Crystals that contain strontium: minimum direct gap and effective electron mass

For 9 crystals that contain strontium, minimum direct gap and effective electron mass were calculated with PBE in VASP 6.6.1 and are tabulated below. All crystal structures had been relaxed with r2SCAN prior to these calculations. Mean atomic masses derive from the chemical formulas, not from the calculations.

```json
[
  {"crystal": "SrSn2PbO6 (P4/mmm)", "minimum direct gap (eV)": 2.411, "electron mass (mₑ)": 0.24, "mean atomic mass (u)": 63},
  {"crystal": "Sr2TaInO6 (Fm-3m)", "minimum direct gap (eV)": 4.268, "electron mass (mₑ)": 0.36, "mean atomic mass (u)": 57},
  {"crystal": "BaSr2Hf3O9 (P-3m1)", "minimum direct gap (eV)": 3.958, "electron mass (mₑ)": 0.48, "mean atomic mass (u)": 66},
  {"crystal": "BaSr2Zr3O9 (P-3m1)", "minimum direct gap (eV)": 3.508, "electron mass (mₑ)": 0.50, "mean atomic mass (u)": 49},
  {"crystal": "BaSr2Ti3O9 (P-3m1)", "minimum direct gap (eV)": 2.053, "electron mass (mₑ)": 0.58, "mean atomic mass (u)": 40},
  {"crystal": "Sr2WTeO8 (I-4)", "minimum direct gap (eV)": 3.132, "electron mass (mₑ)": 1.00, "mean atomic mass (u)": 51},
  {"crystal": "Sr2HfTiO6 (Amm2)", "minimum direct gap (eV)": 2.861, "electron mass (mₑ)": 1.92, "mean atomic mass (u)": 50},
  {"crystal": "Sr2VInO6 (Fm-3m)", "minimum direct gap (eV)": 1.724, "electron mass (mₑ)": 2.15, "mean atomic mass (u)": 44},
  {"crystal": "SrAu2O4 (I4_1/a)", "minimum direct gap (eV)": 1.637, "electron mass (mₑ)": 2.31, "mean atomic mass (u)": 78}
]
```

Where the effective electron mass is larger, the minimum direct gap is usually smaller. One departure: BaSr2Zr3O9 exceeds SrSn2PbO6 in effective electron mass (0.50 mₑ against 0.24 mₑ), while its minimum direct gap of 3.508 eV is larger than the 2.411 eV of SrSn2PbO6. The mean effective electron mass is 0.52 mₑ for the 3 crystals that contain barium and 1.33 mₑ for all others. Down the group, the effective electron mass falls at each step: BaSr2Ti3O9 0.58 mₑ, BaSr2Zr3O9 0.50 mₑ, BaSr2Hf3O9 0.48 mₑ. The effective electron mass ranges from 0.24 mₑ for SrSn2PbO6 to 2.31 mₑ for SrAu2O4.